For 14 films that contain silver, the work function and density of states near the Fermi level were calculated with PBEsol, using SIESTA, and are summarised in the table.

| crystal | crystal structure | film | work function (eV) | DOS within 0.2 eV of the Fermi level (states/eV per atom) |
|---|---|---|---|---|
| InAg2IN2(100) | I-4m2 | 4.3 Å | 4.73 | 0.738 |
| AgRu3(110) | P4/mmm | 3.8 Å | 4.69 | 1.780 |
| Al5Cu4Ag(010) | Cm | 6.1 Å | 4.53 | 0.299 |
| NiCu2Ag(100) | I-4m2 | 3.7 Å | 4.49 | 0.621 |
| CuAgSn(001) | I4/mmm | 13.3 Å | 4.44 | 0.442 |
| Ag8Au(110) | – | 12 Å, Ag at the surface | 4.24 | 0.301 |
| CuAgRu(100) | I4mm | 3.9 Å | 4.13 | 1.316 |
| CoAg(11-20) | WC type | 9.3 Å | 4.07 | 1.207 |
| In4NiAg(100) | I422 | 6.7 Å | 4.05 | 0.456 |
| CaCoAgAs2(100) | I-4m2 | 6.2 Å | 3.89 | 0.578 |
| Sr3Zn3Ag4Au11(100) | – | 11 Å, Ag at the surface | 3.83 | 0.369 |
| In3Ag5Au(110) | – | 12 Å, In at the surface | 3.82 | 0.360 |
| LaCoAgGe2(100) | I-4m2 | 4.2 Å | 3.70 | 0.727 |
| ScAg(110) | – | 10 Å, Sc at the surface | 3.10 | 1.041 |

Within this set, the work function cannot be inferred from the density of states near the Fermi level, as no clear relation between them is seen. For InAg2IN2(100), a work function of 4.73 eV is obtained, the largest in the table. The smallest, 3.10 eV, is obtained for ScAg(110). Although the density of states near the Fermi level is almost equal for InAg2IN2(100) and LaCoAgGe2(100) (0.738 states/eV per atom against 0.727 states/eV per atom), the work function differs clearly, at 4.73 eV and 3.70 eV.